Using VASP with PBE+D3(BJ), we calculated the band gap, Fermi velocity and volume per atom of 11 crystals with the zinc-blende structure, and the results are collected in the table. Mean atomic mass is not a calculated result but follows from the chemical formula.

\begin{tabular}{lrrrr}
\hline
crystal & band gap (eV) & mean Fermi velocity (×10⁵ m/s) & volume per atom (Å³) & mean atomic mass (u) \\
\hline
BiTe & 0.000 & 6.167 & 45.25 & 168.3 \\
CuSe & 0.000 & 5.340 & 19.97 & 71.3 \\
LuTe & 0.000 & 5.082 & 36.66 & 151.3 \\
InSe & 0.000 & 4.791 & 34.39 & 96.9 \\
BiSe & 0.000 & 6.268 & 37.70 & 144.0 \\
ScSe & 0.000 & 4.138 & 26.69 & 62.0 \\
GaSe & 0.000 & 4.108 & 28.38 & 74.3 \\
LuS & 0.000 & 6.030 & 25.73 & 103.5 \\
MoN & 0.000 & 3.944 & 12.31 & 55.0 \\
BiP & 0.000 & 5.407 & 33.17 & 120.0 \\
BiI & 0.000 & 3.505 & 51.35 & 167.9 \\
\hline
\end{tabular}

BiI has the largest volume per atom in the table, at 51.35 Å³, and MoN the smallest, at 12.31 Å³. Crystals with a larger volume per atom mostly have a higher mean atomic mass as well, though not without exceptions. GaSe and LuS run against this tendency: GaSe has the larger volume per atom of the two (28.38 Å³ against 25.73 Å³), yet its mean atomic mass is lower (74.3 u against 103.5 u). Crystals that contain bismuth, 4 in all, reach a mean volume per atom of 41.87 Å³. The remaining ones come to 26.30 Å³.